# Table of bulk modulus and lattice parameter a for crystals with the rutile structure that contain oxygen

For 6 crystals with the rutile structure that contain oxygen, we calculated the bulk modulus and lattice parameter a with PBEsol in SIESTA, and the results are gathered in the table below. Unlike the other columns, the mean atomic mass needs no calculation of the crystal. The formula fixes it.

```
crystal	bulk modulus (GPa)	a (Å)	mean atomic mass (u)
WO2	319.78	4.9603	71.9
SiO2	287.04	4.2008	20.0
TiO2	234.48	4.5919	26.6
HfO2	226.63	4.8130	70.2
GeO2	219.81	4.4523	34.9
SnO2	180.61	4.8048	50.2
```

The lattice parameter a ranges from 4.2008 Å for SiO2 up to 4.9603 Å for WO2. There is a general tendency for the mean atomic mass to be higher in crystals whose lattice parameter a is larger. Compare TiO2 with GeO2. Although the lattice parameter a of TiO2 (4.5919 Å) is larger than that of GeO2 (4.4523 Å), the mean atomic mass of TiO2 (26.6 u) is lower than that of GeO2 (34.9 u).